Calculated band gap and effective electron mass for crystals that contain iodine

Here are 6 crystals that contain iodine with their band gap and effective electron mass. These values come from rev-vdW-DF2 calculations run in VASP 6.6.1. Only the mean atomic mass is not a result of the calculations, since it is just the formula weight divided by the number of atoms.

```
crystal	mean atomic mass (u)	band gap (eV)	electron mass (mₑ)
SI (Aea2)	79.48	0.94	0.738
TeI4 (I4_1/amd)	127.04	1.36	1.054
ZnPb2I6 (P3m1)	137.91	1.40	0.603
CdSnI3Br (Cm)	115.29	1.61	0.631
SnPbI2Br2 (Pm)	123.25	1.73	0.413
SnPb3I8 (P3m1)	146.29	1.94	0.354
```

Of all the entries, SI has the smallest band gap (0.94 eV), while SnPb3I8 has the largest (1.94 eV). As a rough rule, crystals with a larger band gap here tend to have a smaller effective electron mass, though not in every case. For TeI4 and SI, the band gap is 1.36 eV and 0.94 eV, and the effective electron mass is 1.054 mₑ and 0.738 mₑ. Here the crystal with the larger band gap has the larger effective electron mass, against the tendency. Splitting the table helps here: 3 crystals contain tin, with a mean band gap of 1.76 eV, while the others average 1.23 eV.